**Volume per atom and density across crystals of space group I-4**

Below are volume per atom and density of 7 crystals of space group I-4. None of the values is measured. They were computed in the unnamed plane-wave code with r2SCAN.

\begin{tabular}{lrr}
\hline
crystal & volume per atom (Å³) & density (g/cm³) \\
\hline
Mg2GeSnAs4 & 26.145 & 4.284 \\
SiGe2PbN4 & 13.525 & 6.700 \\
Ga5AsP4 & 20.715 & 4.388 \\
Zn2GaPN4 & 10.595 & 5.632 \\
LiCdAgSiS4 & 21.341 & 3.731 \\
LaLuNb2S8 & 23.578 & 4.438 \\
Zr2HfTiO8 & 11.020 & 6.741 \\
\hline
\end{tabular}

At the top of the volume per atom range is Mg2GeSnAs4, with 26.145 Å³. At the bottom is Zn2GaPN4, with 10.595 Å³. The trend is negative. A higher density usually comes with a smaller volume per atom. Not every pair fits. For Mg2GeSnAs4, the density is 4.284 g/cm³, higher than the 3.731 g/cm³ of LiCdAgSiS4. Its volume per atom of 26.145 Å³ is larger than the 21.341 Å³ of LiCdAgSiS4. Mg2GeSnAs4 has the larger volume per atom. It is still the denser of the two. Its atoms are heavier on average: 67.45 u against 47.94 u for LiCdAgSiS4. Density is mean atomic mass over volume per atom. The heavier atoms therefore account for the difference.